### Calculated volume per atom and maximum zone-centre phonon frequency without LO shift for crystals of space group P6/mmm

r2SCAN calculations in VASP supplied the volume per atom and maximum zone-centre phonon frequency without LO shift of the 11 crystals of space group P6/mmm in the following table.

\begin{tabular}{lrr}
\hline
crystal & volume per atom (Å³) & max. phonon at Γ, no LO shift (cm⁻¹) \\
\hline
RbIn3Se2 & 29.4 & 141.45 \\
ThAu2 & 22.7 & 143.12 \\
YAg2 & 21.9 & 165.27 \\
BaGa2 & 28.9 & 191.06 \\
FeSb & 18.9 & 221.71 \\
FeSn & 18.4 & 264.38 \\
ThAl2 & 23.4 & 399.51 \\
VAl2 & 14.5 & 413.98 \\
NbB2 & 9.3 & 785.09 \\
AlB2 & 8.4 & 1016.11 \\
ThPd2H2 & 13.6 & 1297.07 \\
\hline
\end{tabular}

The highest maximum zone-centre phonon frequency without LO shift belongs to ThPd2H2 (1297.07 cm⁻¹) and the lowest to RbIn3Se2 (141.45 cm⁻¹). Sorting the table by maximum zone-centre phonon frequency without LO shift shows the volume per atom decreasing for the most part. An exception is BaGa2: its maximum zone-centre phonon frequency without LO shift is higher than that of ThAu2 (191.06 cm⁻¹ against 143.12 cm⁻¹), yet its volume per atom is larger (28.9 Å³ against 22.7 Å³).